# The Debye temperature, bulk modulus, estimated Vickers hardness and longitudinal speed of sound of crystals of space group P-43m

Calculated values of the Debye temperature, bulk modulus, estimated Vickers hardness and longitudinal speed of sound are given below for 12 crystals of space group P-43m. They were obtained with SevenNet-0, using SevenNet.

```
crystal,elastic Debye temperature (K),bulk modulus (GPa),estimated Vickers hardness (GPa),longitudinal speed of sound (km/s)
Ga4As3P,286,64,4,4.601
Si5Ge3,386,78,5,6.044
Ga3BP4,386,84,6,5.803
Ge3C5,718,262,19,8.706
Ga4Sb3P,196,45,2,3.604
Ga4PN3,388,89,6,5.269
GeC7,1142,248,32,10.463
Ge3Sn5,157,41,2,3.256
Al3InP4,394,81,5,6.447
GaIn3Sb4,156,37,2,3.151
GaIn3P4,282,59,4,4.625
GaIn3As4,214,46,3,3.712
```

Crystals with a higher estimated Vickers hardness tend to have a higher bulk modulus as well. An exception is provided by GeC7 and Ge3C5. The estimated Vickers hardness is higher for GeC7, at 32 GPa compared with 19 GPa, yet the bulk modulus of GeC7 is lower, at 248 GPa compared with 262 GPa. Of all entries, the bulk modulus of Ge3C5 is the highest, with 262 GPa. The bulk modulus of GaIn3Sb4 is the lowest, with 37 GPa. When the 4 crystals that contain germanium are taken separately, their bulk moduli average 157 GPa. The other crystals average 63 GPa.